## Table of formation energy and mean nearest-neighbour distance for crystals of space group P3m1

Below are the formation energy and mean nearest-neighbour distance of 11 crystals of space group P3m1. These were computed, not measured. We used PBE as run in CP2K. Unlike the other columns, the mean atomic mass was not computed. It was derived from the formula.

```
crystal     mean atomic mass (u)  formation energy (eV/atom)  mean nearest-neighbour distance (Å)
NbSi4C5                     26.5                     -0.0842                                1.920
Si2PbC3                     49.9                      0.5748                                1.936
TaW2Mo3N6                   76.7                     -0.2908                                1.981
TaCr2MoCN3                  54.4                     -0.4431                                2.086
ZrHfAlN3                    56.5                     -1.5363                                2.158
NbW2CN2                     83.4                     -0.4902                                2.182
Si7Sn3C2                    48.1                      0.8324                                2.271
HfSiGe2                     88.0                      0.3331                                2.491
Ge11Sn                      76.5                      0.0443                                2.519
Ga2InBSb4                   94.0                      0.1561                                2.582
Cd2AsCl                     83.8                     -0.4417                                2.662
```

The largest mean nearest-neighbour distance belonged to Cd2AsCl. It came to 2.662 Å. The smallest belonged to NbSi4C5, at 1.920 Å. Mean atomic mass and mean nearest-neighbour distance tended to rise together. A higher mean atomic mass usually came with a larger mean nearest-neighbour distance. TaW2Mo3N6 went against this. Its mean atomic mass was higher than that of Si7Sn3C2 (76.7 u against 48.1 u). Yet its mean nearest-neighbour distance was smaller: 1.981 Å against 2.271 Å.